UPET 0.3.1 was used with PET-OMAD-S to calculate the Debye temperature, Poisson's ratio, longitudinal speed of sound and formation energy of 14 crystals that contain indium. The table gives the results.

| crystal | structure | elastic Debye temperature (K) | Poisson's ratio | longitudinal speed of sound (km/s) | formation energy (eV/atom) |
|---|---|---|---|---|---|
| InAuSn2 | P4mm | 93.10 | 0.4522 | 2.652 | −0.0607 |
| In3SbAsP | Imm2 | 221.04 | 0.3101 | 3.898 | −0.1324 |
| Ca2YInTe5 | P2_1 | 179.02 | 0.3057 | 3.196 | −1.1579 |
| ZrHfIn2 | P2_1/m | 263.26 | 0.3009 | 4.162 | −0.1610 |
| AlIn2P3 | P3m1 | 329.63 | 0.2964 | 5.293 | −0.3030 |
| AlIn4As5 | R3m | 245.93 | 0.2952 | 4.126 | −0.2288 |
| In2AsP | P-4m2 | 258.72 | 0.2938 | 4.311 | −0.1961 |
| Ga2In5As7 | R3m | 243.62 | 0.2889 | 4.025 | −0.2087 |
| Ga2InAs3 | I-4m2 | 270.54 | 0.2825 | 4.301 | −0.2580 |
| YIn2N3 | P-3m1 | 476.70 | 0.2696 | 6.043 | −0.5291 |
| Y2InN3 | Immm | 511.37 | 0.2598 | 6.499 | −1.1914 |
| AlInTe2 | I4/mcm | 182.23 | 0.2432 | 2.907 | −0.3472 |
| Sc8AlInN10 | P2/m | 799.65 | 0.2093 | 8.918 | −1.7639 |
| Sc6InSnB2 | Fm-3m | 446.04 | 0.1975 | 5.968 | −0.5365 |

InAuSn2 has the highest formation energy in the table, at −0.0607 eV/atom. Sc8AlInN10 has the lowest, at −1.7639 eV/atom. In most pairs of crystals, the one with the higher Poisson's ratio also has the higher formation energy. Check Ca2YInTe5 and Ga2In5As7 for yourself. Ca2YInTe5 has the higher Poisson's ratio (0.3057, against 0.2889 for Ga2In5As7), yet its formation energy (−1.1579 eV/atom) is lower than that of Ga2In5As7 (−0.2087 eV/atom). The crystals that contain nitrogen number 3. They have a mean formation energy of −1.1615 eV/atom. For the rest it is −0.3264 eV/atom. The Poisson's ratio is almost equal for In3SbAsP (0.3101) and Ca2YInTe5 (0.3057). The formation energy is not: −0.1324 eV/atom for In3SbAsP, −1.1579 eV/atom for Ca2YInTe5.